The table holds calculated maximum zone-centre phonon frequency without LO shift, density, elastic constant C12 and elastic constant C33 for 11 crystals of three elements. All runs used PET-MAD-S 1.6 in UPET 0.3.1.

| crystal | structure | max. phonon at Γ, no LO shift (cm⁻¹) | density (g/cm³) | C12 (GPa) | C33 (GPa) |
|---|---|---|---|---|---|
| MgHgS2 | P-4m2 | 348.3 | 4.93 | 36.80 | 64 |
| Tl2BrCl | P4/mmm | 125.8 | 7.20 | 13.12 | 41 |
| AlMoC | P31m | 701.1 | 6.25 | 81.49 | 363 |
| HgPbS2 | R-3m | 237.8 | 8.23 | 67.33 | 90 |
| SiGeSn2 | P-4m2 | 324.3 | 4.98 | 28.10 | 75 |
| Si3GeSn2 | I-4m2 | 368.5 | 4.31 | 31.14 | 98 |
| TaMoC2 | P-6 | 803.8 | 10.86 | 255.18 | 670 |
| Ni2SO | P4/mmm | 395.5 | 6.33 | 141.18 | 299 |
| InB3N4 | P3m1 | 1253.8 | 5.31 | 84.26 | 615 |
| NaAlTe2 | I-42d | 329.7 | 3.75 | 21.19 | 20 |
| Na4AsF | R-3m | 424.4 | 2.53 | 19.11 | 78 |

TaMoC2 has the highest elastic constant C12 here (255.18 GPa), while Tl2BrCl has the lowest (13.12 GPa). As a rule, the elastic constant C33 is higher where the elastic constant C12 is higher, with some exceptions. Compare MgHgS2 with Na4AsF: MgHgS2 has the higher elastic constant C12 (36.80 GPa versus 19.11 GPa), but an elastic constant C33 (64 GPa) that is lower than that of Na4AsF (78 GPa).